**Computed minimum optical phonon frequency and longitudinal speed of sound for crystals of space group Cmmm that contain nickel**

Calculated values of minimum optical phonon frequency and longitudinal speed of sound for 8 crystals of space group Cmmm that contain nickel are given below. All runs used PBEsol in VASP.

```
crystal   min. optical phonon at Γ (cm⁻¹)  longitudinal speed of sound (km/s)
In3Ni2Au                               60                               4.163
In3Ni2Ag                               63                               4.316
In3Ni2Cu                               63                               4.514
In3CoNi2                               79                               4.835
Al4Ni3Pt                               99                               5.833
MgNiF4                                 72                               6.573
Al3Ni2Ru                              148                               6.574
Al2CoNi                               149                               6.792
```

The highest minimum optical phonon frequency in the table was found for Al2CoNi, at 149 cm⁻¹. The lowest minimum optical phonon frequency was that of In3Ni2Au, at 60 cm⁻¹. In most cases, a crystal with a higher minimum optical phonon frequency also showed a higher longitudinal speed of sound. One case ran the other way: In3CoNi2, with the higher minimum optical phonon frequency (79 cm⁻¹ against 72 cm⁻¹ for MgNiF4), had a longitudinal speed of sound of 4.835 km/s, lower than the 6.573 km/s of MgNiF4. The mean minimum optical phonon frequency was 132 cm⁻¹ among the 3 crystals that contain aluminium and 67 cm⁻¹ among the rest.